The effective electron mass and minimum direct gap of crystals of three elements

Using PBE in CP2K 2026.2, the effective electron mass and minimum direct gap were calculated for 6 crystals of three elements, and these values make up the table below. Before these calculations, the structures of the crystals had been relaxed with a different method, r2SCAN.

```
crystal           electron mass (mₑ)  minimum direct gap (eV)
LuTaO4 (P2/c)                    2.0                      4.4
LaLuO3 (P2_1/m)                  1.2                      4.0
ZrSiO4 (P2_1/c)                  1.0                      2.7
Zr3HfSe8 (P1)                    0.7                      0.8
Ge3N2O3 (Cmc2_1)                 0.2                      1.3
GaInO3 (C2/m)                    0.2                      1.5
```

In most cases, the crystals with a larger effective electron mass are also the ones whose minimum direct gap is larger, so the two properties tend to rise together. An example that breaks the trend is Zr3HfSe8, whose effective electron mass of 0.7 mₑ is larger than the 0.2 mₑ of GaInO3, but whose minimum direct gap of 0.8 eV is smaller than the 1.5 eV of GaInO3.